In the table below, 8 crystals with the zinc-blende structure that contain iodine are listed together with their volume per atom and density, which were calculated with PBE using VASP. It should be noted that the mean atomic mass is taken from the formula rather than from the calculations.

```
crystal,volume per atom (Å³),density (g/cm³),mean atomic mass (u)
CuI,28.1,5.621,95.2
AgI,36.3,5.365,117.4
BeI,27.4,4.112,68.0
CdI,49.3,4.031,119.7
NaI,46.0,2.708,74.9
MgI,47.8,2.627,75.6
CsI,83.5,2.583,129.9
KI,63.8,2.159,83.0
```

The volume per atom ranges from 27.4 Å³ for BeI to 83.5 Å³ for CsI. For most entries, a higher density is accompanied by a smaller volume per atom. An exception is found in CuI and BeI: CuI has the higher density of the two (5.621 g/cm³ against 4.112 g/cm³), yet its volume per atom is larger than that of BeI (28.1 Å³ against 27.4 Å³). The higher density of CuI compared with BeI results from the mean atomic mass alone: 95.2 u for CuI against 68.0 u for BeI. The volume per atom of CuI is in fact larger, but density is mass per volume, and the difference in mass is the greater effect.

Volumes calculated with PBE are usually slightly larger than measured ones, so the densities come out slightly too low.